### Summary of elastic constant C44 and elastic constant C11 for crystals of space group P-43m

Below are the elastic constant C44 and elastic constant C11 of 17 crystals of space group P-43m, as calculated using PET-OMAD-S in UPET 0.3.1.

| crystal | C44 (GPa) | C11 (GPa) |
|---|---|---|
| Si5C3 | 134.9 | 259.81 |
| Si3As4 | 52.1 | 100.25 |
| Si5Sn3 | 39.3 | 92.99 |
| Al3GaSb4 | 36.9 | 73.23 |
| Zn4TeSe3 | 36.8 | 80.38 |
| AlIn3Sb4 | 28.9 | 61.23 |
| GaIn3Sb4 | 28.3 | 60.98 |
| AlGa3Bi4 | 23.7 | 54.30 |
| In7Au4Sn | 14.3 | 85.17 |
| In7Au4Sb | 12.6 | 88.32 |
| NaLiZn3Te4 | 8.8 | 49.36 |
| Na2Cd3Te4 | 7.1 | 39.60 |
| Li3GaPbTe4 | 6.6 | 42.47 |
| Na2Zn3Te4 | 5.3 | 45.84 |
| Na2Mg3Te4 | 4.9 | 37.46 |
| Li3NbS4 | 3.0 | 29.17 |
| Na3LiBr4 | 2.4 | 15.98 |

The elastic constant C11 ranges from 15.98 GPa for Na3LiBr4 to 259.81 GPa for Si5C3. The data suggest that the elastic constant C44 is generally higher for crystals with a higher elastic constant C11. This does not hold for every pair. In7Au4Sb has the higher elastic constant C11 (88.32 GPa against 61.23 GPa for AlIn3Sb4), yet its elastic constant C44 is lower: 12.6 GPa against 28.9 GPa. Another departure from the trend is seen with In7Au4Sn and Al3GaSb4. The elastic constant C11 of In7Au4Sn is higher than that of Al3GaSb4 (85.17 GPa against 73.23 GPa), but the elastic constant C44 of In7Au4Sn is lower, at 14.3 GPa compared with 36.9 GPa. The 3 crystals that contain silicon have a mean elastic constant C11 of 151.02 GPa, against 54.53 GPa for the remainder.